I calculated the longitudinal speed of sound, bulk modulus and volume per atom of 12 crystals that contain phosphorus with PBE in VASP, and the table below lists the results.

| crystal | structure | longitudinal speed of sound (km/s) | bulk modulus (GPa) | volume per atom (Å³) |
|---|---|---|---|---|
| K2Pb2SbP | P3m1 | 2.606 | 19 | 36.12 |
| RbPb2PBr2 | P-6m2 | 2.782 | 27 | 33.50 |
| Hf2P2S | P-3m1 | 3.562 | 62 | 19.21 |
| In6SbAs2P3 | P31m | 4.097 | 50 | 29.05 |
| Ga2In2SbP3 | Cmm2 | 4.630 | 57 | 25.79 |
| Ga4SbAs2P | Cm | 4.719 | 59 | 24.48 |
| In2PN | Pmc2_1 | 4.889 | 82 | 20.76 |
| AlIn2AsP2 | P3m1 | 4.997 | 62 | 25.41 |
| PtP2 | C2/c | 5.244 | 130 | 17.12 |
| Ru2P | antifluorite | 5.915 | 245 | 14.20 |
| Al4As3P | Amm2 | 6.183 | 71 | 22.84 |
| RuP2 | Pnnm | 7.813 | 189 | 14.69 |

- As a rule, a higher bulk modulus goes with a smaller volume per atom in this table.
- Al4As3P does not fit this: its bulk modulus is higher than that of Hf2P2S (71 GPa against 62 GPa), yet its volume per atom is larger (22.84 Å³ against 19.21 Å³).
- Ru2P has the highest bulk modulus in the table, 245 GPa, and K2Pb2SbP the lowest, 19 GPa.

Measured volumes are usually slightly smaller than those from PBE, so the densities given here are likely slightly too low.